## Results for crystals of the Cu3Au type: lattice parameter a, transverse speed of sound and density

Listed below are 12 crystals of the Cu3Au type together with their lattice parameter a, transverse speed of sound and density, as obtained from calculations with WC in SIESTA 5.4.2.

| crystal | a (Å) | transverse speed of sound (km/s) | density (g/cm³) |
|---|---|---|---|
| Ni3Pd | 3.5901 | 3.06 | 10.14 |
| Pd3Ru | 3.8527 | 2.82 | 12.20 |
| Li3Cu | 3.8840 | 2.33 | 2.39 |
| Pt3Ru | 3.8870 | 2.47 | 19.41 |
| Pd3Pt | 3.8905 | 2.01 | 14.50 |
| PdPt3 | 3.9100 | 1.83 | 19.21 |
| NiAu3 | 3.9615 | 1.37 | 17.35 |
| CuAg3 | 3.9647 | 1.98 | 10.32 |
| CuAu3 | 3.9872 | 1.64 | 17.14 |
| Ag3Au | 4.0635 | 1.67 | 12.88 |
| AgAu3 | 4.0800 | 1.53 | 17.09 |
| BaIn3 | 4.9407 | 1.77 | 6.63 |

As a rule, though not without exceptions, a larger lattice parameter a is accompanied by a lower transverse speed of sound. A counterexample is provided by BaIn3 and NiAu3. The former has the larger lattice parameter a, 4.9407 Å as opposed to 3.9615 Å, but the higher transverse speed of sound, 1.77 km/s as opposed to 1.37 km/s. A similar lattice parameter a does not imply a similar transverse speed of sound. For Pd3Ru and Pd3Pt, the lattice parameter a is 3.8527 Å and 3.8905 Å, respectively, while the transverse speed of sound is 2.82 km/s and 2.01 km/s. Of all crystals listed, Ni3Pd shows the highest transverse speed of sound (3.06 km/s). At the other end of the range stands NiAu3, with 1.37 km/s.